# Crystals that contain lanthanum: density and formation energy

I run PET-MAD-S 1.6 calculations in UPET 0.3.1 for 15 crystals that contain lanthanum, and the table shows the resulting density and formation energy. The mean atomic mass is not a calculated result. It follows from the formula alone.

| crystal | structure | density (g/cm³) | mean atomic mass (u) | formation energy (eV/atom) |
|---|---|---|---|---|
| LaMg2 | Cmcm | 3.7 | 62.51 | -0.04 |
| CsLaTeSe | Pmm2 | 3.8 | 119.60 | -1.62 |
| Li3LaSbP | P3m1 | 4.2 | 52.08 | -1.05 |
| La3Si2F | P-4m2 | 4.9 | 81.98 | -1.28 |
| NaLaZnCd3P4 | Pm | 5.1 | 68.84 | -0.65 |
| La4SbP3 | Pm-3m | 5.5 | 96.29 | -1.67 |
| La2Y2N3F3 | Pm | 5.5 | 55.46 | -2.75 |
| La4MgZn3 | Im-3m | 5.9 | 97.01 | -0.24 |
| La2PN | R-3m | 6.1 | 80.70 | -1.64 |
| LaTe | rock salt | 6.6 | 133.25 | -1.85 |
| La4BiSb | I4mm | 7.3 | 147.73 | -0.99 |
| LaIrSi3 | I4mm | 7.6 | 83.08 | -0.90 |
| La3Cd2Hg | P-3m1 | 7.8 | 140.36 | -0.44 |
| La2Au2GePb | P3m1 | 10.2 | 158.60 | -0.83 |
| LaBi3 | Cu3Au type | 10.3 | 191.46 | -0.59 |

I see a tendency for the density to be higher in crystals whose mean atomic mass is higher. CsLaTeSe and La2PN go against this: CsLaTeSe has the higher mean atomic mass (119.60 u against 80.70 u), yet its density is lower, 3.8 g/cm³ against 6.1 g/cm³.

Even with its heavier atoms, CsLaTeSe has the lower density. Each atom takes up 52.6 Å³, compared with 22.0 Å³ in La2PN, and that settles it. Of all the crystals here, LaBi3 comes out with the highest density (10.3 g/cm³), while LaMg2 has the lowest (3.7 g/cm³). La3Si2F and LaIrSi3 have nearly the same mean atomic mass, 81.98 u and 83.08 u, but their density differs clearly: 4.9 g/cm³ against 7.6 g/cm³.

Whether all of these crystals can be made is not something these calculations show, and some exist only on paper.